For 6 films that contain boron, the density of states near the Fermi level and work function were calculated with LDA, using GPAW 26.7.0, and are collected in the table. The calculations were performed on structures relaxed in advance with PBEsol.

```
crystal,crystal structure,film,DOS within 0.2 eV of the Fermi level (states/eV per atom),work function (eV)
CoNiB2(100),P2_1/m,11.1 Å,0.6,5.408
V3B4(100),Immm,4.4 Å,0.6,4.968
LaB6(111),Pm-3m,9.5 Å,0.1,4.340
Nb3B2(100),P4/mbm,9.2 Å,0.5,4.182
TiB(001),Pnma,4.5 Å,1.0,4.062
Lu2ScB6(11-20),–,"10 Å, Sc at the surface",0.5,3.947
```

The highest density of states near the Fermi level in the table is found for TiB(001) (1.0 states/eV per atom), the lowest for LaB6(111) (0.1 states/eV per atom). No consistent tendency links the density of states near the Fermi level to the work function among the listed crystals.